Below are 11 crystals that contain manganese. For each, net spin moment per atom, formation energy and mean nearest-neighbour distance were computed with PBE in VASP 6.6.1.

```
crystal    structure  net moment per atom (μB)  formation energy (eV/atom)  mean nearest-neighbour distance (Å)
Gd2MnAlO6        R-3                      1.80                       -2.88                               1.9972
LiMnF3          Pccn                      1.00                       -2.59                               1.9766
TaMnP2         P-3m1                      0.50                       -0.69                               2.3951
MnZnSe2          R3m                      1.25                       -0.54                               2.5054
MnMoB2        I4_1md                      0.45                       -0.47                               2.0364
MnAlInNi      P4/mmm                      0.65                       -0.18                               2.6238
Mn2Co21B6      Fm-3m                      0.95                       -0.17                               2.1080
MnFePd9Pt       P3m1                      0.85                       -0.13                               2.7328
MnFe2Pd3        P2/m                      1.79                       -0.09                               2.6265
Mn3Fe5Pt2       R-3m                      1.84                        0.07                               2.4436
Mg2MnIn      Heusler                      0.96                        0.15                               2.9666
```

Formation energy and mean nearest-neighbour distance go together, as a rule. A higher formation energy mostly comes with a larger mean nearest-neighbour distance. One exception is Mn2Co21B6. Its formation energy is higher than that of MnZnSe2, -0.17 eV/atom against -0.54 eV/atom. Yet its mean nearest-neighbour distance is smaller, 2.1080 Å against 2.5054 Å. Compare also MnMoB2 and TaMnP2. MnMoB2 has the higher formation energy: -0.47 eV/atom, while TaMnP2 has -0.69 eV/atom. Its mean nearest-neighbour distance is nevertheless smaller: 2.0364 Å, while TaMnP2 has 2.3951 Å. Mg2MnIn has the largest mean nearest-neighbour distance in the table, 2.9666 Å. LiMnF3 has the smallest mean nearest-neighbour distance, 1.9766 Å.

Some of these crystals exist only on paper. Calculations of this kind do not show which ones can be made.